### The density and volume per atom of crystals of space group R-3m

Calculations with PBE in VASP give the density and volume per atom of the 10 crystals of space group R-3m listed in the table below. Unlike the other columns, the mean atomic mass is not calculated but follows from the formula alone.

| crystal | density (g/cm³) | volume per atom (Å³) | mean atomic mass (u) |
|---|---|---|---|
| Rb2BrCl | 2.943 | 40.38 | 71.6 |
| HoAl3Br | 3.528 | 30.67 | 65.2 |
| Zr4Cl | 4.642 | 28.64 | 80.1 |
| Si2Br | 2.963 | 25.42 | 45.4 |
| Zn2SnN3 | 3.836 | 21.03 | 48.6 |
| Ga3Se | 5.718 | 20.92 | 72.0 |
| Ge2As | 6.256 | 19.48 | 73.4 |
| Al3BSb2 | 4.886 | 18.99 | 55.9 |
| LiReS2 | 6.617 | 16.14 | 64.3 |
| Ti2W3 | 13.331 | 16.12 | 129.5 |

Of all the crystals in the table, Rb2BrCl has the largest volume per atom, 40.38 Å³, and Ti2W3 the smallest, 16.12 Å³. On the whole, the volume per atom is smaller where the density is higher. This is a tendency, not a strict law. HoAl3Br is an exception: its density is higher than that of Si2Br (3.528 g/cm³ against 2.963 g/cm³), yet its volume per atom is larger, 30.67 Å³ against 25.42 Å³. The higher density of HoAl3Br compared with Si2Br comes from the mass of its atoms. They average 65.2 u, against 45.4 u for Si2Br, and this outweighs the larger volume per atom of HoAl3Br, since density is mean atomic mass over volume per atom. It is useful to split the table. The 3 crystals that contain bromine average 32.16 Å³ in volume per atom, while the others average 20.19 Å³. Compare Rb2BrCl and Si2Br, whose density values, 2.943 g/cm³ and 2.963 g/cm³, nearly coincide. The volume per atom is 40.38 Å³ for Rb2BrCl and 25.42 Å³ for Si2Br, a clear difference.